What the table holds is the work function and net spin moment per atom of 8 films with (001) faces, and every value comes from an r2SCAN calculation run in the unnamed plane-wave code. For the structures, we used ones already relaxed with PBE, a separate method from the one used here.

| crystal | crystal structure | film | work function (eV) | net moment per atom (μB) |
|---|---|---|---|---|
| Fe2Ni(001) | I4/mmm | 11.1 Å | 4.7 | 2.14 |
| Mn2AlSb(001) | P2_1 | 14.8 Å | 4.2 | 1.53 |
| Mn2SiGe(001) | P2_1 | 4.6 Å | 4.3 | 1.47 |
| MnTe2(001) | – | 8 Å, Mn at the surface | 5.1 | 1.02 |
| Ni3Pt(001) | C2/m | 8.5 Å | 4.9 | 0.75 |
| Ti2MnTe6(001) | – | 8 Å, Ti at the surface | 5.0 | 0.34 |
| VO2(001) | C2/m | 18.5 Å | 5.0 | 0.33 |
| MnSn2Te6(001) | – | 8 Å, Sn at the surface | 5.1 | 0.32 |

There's a trend here: go to a larger net spin moment per atom and the work function tends to be smaller. Take MnTe2(001) and Ti2MnTe6(001), though. The net spin moment per atom of MnTe2(001) is larger, 1.02 μB to 0.34 μB, but its work function, at 5.1 eV, is larger than the 5.0 eV of Ti2MnTe6(001). If we look down the net spin moment per atom column, Fe2Ni(001) has the largest net spin moment per atom, 2.14 μB, while MnSn2Te6(001) has the smallest net spin moment per atom, 0.32 μB. On average, the 3 crystals that contain tellurium come to a net spin moment per atom of 0.56 μB, while the remaining crystals average 1.24 μB.